## Calculation results for crystals of space group Fm-3m, degree of spin polarisation near the Fermi level, maximum atomic spin moment and density of states near the Fermi level

VASP was used with AM05 to calculate the degree of spin polarisation near the Fermi level, maximum atomic spin moment and density of states near the Fermi level of 7 crystals of space group Fm-3m. The table gives the results.

```
crystal,degree of spin polarisation (%),max. spin moment of an atom (μB),DOS within 0.2 eV of the Fermi level (states/eV per atom)
Sr2TiFeO6,98.3,1.6,0.324
Cs2MoCl6,100.0,1.6,0.754
AlFe3,41.4,2.3,0.850
GaFe3,44.0,2.4,0.798
Sr2FeBiO6,89.0,2.5,0.328
Fe3Si,2.9,2.5,0.810
Sr2FeRuO6,38.2,3.1,0.541
```

The degree of spin polarisation near the Fermi level tends to fall as the maximum atomic spin moment rises. It is mostly lower where the maximum atomic spin moment is larger. Check Sr2FeBiO6 and AlFe3 for yourself. Sr2FeBiO6 has the larger maximum atomic spin moment (2.5 μB, against 2.3 μB for AlFe3), yet its degree of spin polarisation near the Fermi level (89.0 %) is higher than that of AlFe3 (41.4 %).